# Computed formation energy and maximum atomic spin moment of crystals of space group C2/m

This table covers 17 crystals of space group C2/m. The columns give formation energy and maximum atomic spin moment, calculated with PBE+U using VASP. The formula of each crystal fixes its mean atomic mass. The calculations play no part in it.

```
crystal      formation energy (eV/atom)  max. spin moment of an atom (μB)  mean atomic mass (u)
Na3Fe3TeO8                       −1.761                              4.30                 32.81
KNa7Ni2O6                        −1.372                              1.63                 25.84
Cs4K2Ni2O5                       −1.250                              1.60                 62.09
KNi2O3                           −1.141                              1.75                 34.08
Mg3NiAs2O9                       −2.246                              1.82                 28.36
Li3Co4WO8                        −1.769                              2.69                 35.52
Gd2Fe5B2C2                       −0.193                              7.03                 58.12
Rb2Ti3CrO9                       −2.930                              2.11                 34.03
SrMn3O6                          −2.207                              3.81                 34.84
MnZn3P2O9                        −2.332                              4.66                 30.47
Rb2TaVO6                         −2.646                              0.00                 49.88
Sr6MnRu2O12                      −2.594                              3.77                 46.42
KNaMn4O9                         −1.787                              3.30                 28.39
RbV4O10                          −2.364                              0.51                 29.95
Li3Mn2FeO6                       −2.079                              4.25                 23.54
Mn4Bi2O11                        −1.712                              3.05                 47.86
Li3NbNi4O8                       −1.931                              1.76                 29.78
```

For the formation energy, Rb2Ti3CrO9 marks the low end of the table and Gd2Fe5B2C2 the high end. Between the mean atomic mass and the formation energy, this table shows no clear connection. Consider KNi2O3 and Rb2Ti3CrO9. Their mean atomic mass is almost equal, at 34.08 u and 34.03 u. Their formation energy is not, at −1.141 eV/atom and −2.930 eV/atom. For the 3 crystals that contain rubidium, the mean formation energy is −2.647 eV/atom. For the rest it is −1.741 eV/atom.